## Calculated Young's modulus and transverse speed of sound of crystals that contain sulfur

The following table contains the Young's modulus and transverse speed of sound of 15 crystals that contain sulfur. None of the values are measured. They were obtained from calculations with PBE in VASP.

| crystal | Young's modulus (GPa) | transverse speed of sound (km/s) |
|---|---|---|
| Ag2S (Cmcm) | 22.45 | 1.2 |
| SiS2 (I-42d) | 45.04 | 2.9 |
| Mg3HgSeS3 (P3m1) | 46.45 | 2.1 |
| AlAgSeS (I2_12_12_1) | 50.39 | 2.1 |
| ZnCd2S3 (P3m1) | 54.42 | 2.1 |
| MgZnCd2S4 (I-4) | 56.34 | 2.3 |
| MgZn2HgS4 (P3m1) | 60.14 | 2.2 |
| Pb4Se3S (Pm-3m) | 68.24 | 1.9 |
| Zn3TeS2 (I-4m2) | 71.62 | 2.4 |
| Zn5CdSeS5 (P3m1) | 73.11 | 2.5 |
| ScCuSO (Pmm2) | 120.74 | 3.3 |
| Mg4ZnS5 (I4/m) | 122.80 | 4.0 |
| Fe2SbAsS2 (Pc) | 239.72 | 3.9 |
| WSO6 (R-3) | 306.32 | 4.7 |
| FeS2 (Pa-3) | 315.74 | 5.2 |

The highest Young's modulus in the table belongs to FeS2 (315.74 GPa), while Ag2S has the lowest (22.45 GPa). In general, the Young's modulus is higher where the transverse speed of sound is higher, with some exceptions. A case that does not fit is that of SiS2 and Pb4Se3S. The transverse speed of sound is 2.9 km/s for SiS2 and 1.9 km/s for Pb4Se3S, and the Young's modulus is 45.04 GPa and 68.24 GPa, so the crystal with the higher transverse speed of sound here has the lower Young's modulus.